For 13 crystals with the hcp structure, the table gives lattice parameter a, density of states near the Fermi level and Fermi velocity as calculated with PW91 in GPAW 26.7.0.

```
crystal,a (Å),DOS within 0.2 eV of the Fermi level (states/eV per atom),mean Fermi velocity (×10⁵ m/s)
Mg,3.1961,0.383,10.0
Ru,2.7201,0.818,6.7
Cd,2.9945,0.241,13.6
Ti,2.9304,1.094,2.7
Ni,2.4824,2.042,2.1
Ir,2.7483,1.209,5.5
Pt,2.7617,1.925,3.7
Sc,3.3106,1.992,2.4
W,2.7774,1.019,5.1
Tl,3.5937,0.441,10.7
Lu,3.4982,1.684,3.1
Li,3.0662,0.491,7.9
Y,3.6449,1.929,2.9
```

Across this table, Fermi velocity and lattice parameter a are not clearly related. The lattice parameter a ranges from 2.4824 Å for Ni to 3.6449 Å for Y.